### Calculated effective hole mass, band gap and effective electron mass of crystals that contain zinc

Calculations with PBE in SIESTA yield the effective hole mass, band gap and effective electron mass of the 15 crystals that contain zinc in the table. All structures used here had previously been relaxed with PBEsol. The column of mean atomic mass is derived from the formula rather than calculated.

```
crystal,structure,hole mass (mₑ),band gap (eV),mean atomic mass (u),electron mass (mₑ)
Mg6ZnCdO8,P4/mmm,0.643,1.4,28,0.27
Zn3BeO4,P3m1,0.756,1.5,34,0.25
MgZn5O6,R3,0.623,1.4,37,0.20
MgZn2CdO4,Pm,0.607,0.9,41,0.19
ZnSnO3,R32,1.729,1.2,46,0.19
ZnCdGeSnO6,R3,2.463,1.5,47,0.19
MgZn2CdS4,P3m1,0.536,2.1,49,0.19
Ta2ZnCdO7,Imma,1.351,1.9,59,0.31
Zn5Te2S3,C2,0.343,1.8,68,0.14
ZnSnBi2O6,R3,2.181,3.1,70,1.04
Zn2CdHgS4,Cm,0.361,1.1,72,0.13
ZnCdSeS,P3m1,0.340,0.8,72,0.11
ZnBeCd4Te4Se2,P3m1,0.243,0.5,99,0.09
ZnCd7Te8,P3m1,0.201,1.0,117,0.07
Zn2Pb2Te3S,Pm,0.396,0.6,120,0.14
```

A larger effective electron mass mostly goes with a larger effective hole mass. An exception is Mg6ZnCdO8: its effective electron mass is larger than that of ZnCdGeSnO6 (0.27 mₑ against 0.19 mₑ), yet its effective hole mass is smaller (0.643 mₑ against 2.463 mₑ). At the extremes of effective hole mass stand ZnCdGeSnO6 with 2.463 mₑ and ZnCd7Te8 with 0.201 mₑ. A mean effective hole mass of 2.124 mₑ holds for the 3 crystals that contain tin, and one of 0.533 mₑ for the others.